Below are formation energy and minimum direct gap of 8 crystals of space group Pm, calculated with PBE using ABINIT 10.8.3. Mean atomic masses are from the formulas, not from the runs.

| crystal | mean atomic mass (u) | formation energy (eV/atom) | minimum direct gap (eV) |
|---|---|---|---|
| MgZn2CdTe4 | 97.23 | -0.56 | 1.155 |
| Si4GeSnN8 | 29.70 | -0.61 | 2.780 |
| Y4Sc2InBN8 | 42.70 | -1.28 | 1.158 |
| Y4Sc2AlInN8 | 43.71 | -1.35 | 0.677 |
| Y3Sc4InN8 | 42.09 | -1.52 | 0.510 |
| Y3Sc4GaN8 | 39.27 | -1.54 | 0.388 |
| Y3Sc4AlN8 | 36.60 | -1.65 | 0.288 |
| HfWO5 | 63.19 | -2.61 | 0.760 |

The minimum direct gap ranges from 0.288 eV for Y3Sc4AlN8 to 2.780 eV for Si4GeSnN8. Where the minimum direct gap is larger, the formation energy is mostly higher as well. Compare HfWO5 and Y3Sc4InN8: the minimum direct gap of HfWO5 is larger (0.760 eV against 0.510 eV), while its formation energy is lower (-2.61 eV/atom against -1.52 eV/atom). In the series Y3Sc4AlN8 0.288 eV, Y3Sc4GaN8 0.388 eV, Y3Sc4InN8 0.510 eV, the minimum direct gap increases with every step down the group.